Values of mean nearest-neighbour distance, density of states near the Fermi level and density for 16 crystals of space group P4/nmm that contain oxygen follow. They were calculated with PBEsol in VASP.

| crystal | mean nearest-neighbour distance (Å) | DOS within 0.2 eV of the Fermi level (states/eV per atom) | density (g/cm³) |
|---|---|---|---|
| NdInSO | 2.623 | 1.6 | 6.513 |
| NdAuSO | 2.492 | 1.6 | 9.553 |
| CeMnSbO | 2.442 | 1.3 | 7.799 |
| MoSeO | 2.281 | 0.6 | 7.095 |
| MoSO | 2.238 | 0.5 | 5.816 |
| SnSO | 2.383 | 0.5 | 5.910 |
| LaFePO | 2.265 | 0.4 | 6.359 |
| LuFePO | 2.164 | 0.4 | 8.647 |
| LaCrAsO | 2.388 | 0.4 | 6.569 |
| CuSnO2 | 2.089 | 0.3 | 5.618 |
| LuO2 | 2.272 | 0.3 | 10.810 |
| NaTlO | 2.322 | 0.3 | 6.726 |
| Sb2PClO | 2.546 | 0.2 | 5.312 |
| Sb2PBrO | 2.567 | 0.2 | 5.661 |
| ZnSbAsO | 2.403 | 0.1 | 6.911 |
| CuBiTeO | 2.486 | 0.1 | 9.075 |

Of all entries, LuO2 has the highest density and Sb2PClO the lowest density, at 10.810 g/cm³ and 5.312 g/cm³. Across the table, density and density of states near the Fermi level vary without a clear relation. NdInSO and LaCrAsO have nearly the same density (6.513 g/cm³ and 6.569 g/cm³) but a clearly different density of states near the Fermi level (1.6 states/eV per atom and 0.4 states/eV per atom). These calculations do not show whether all of these crystals can be made. Some exist only on paper.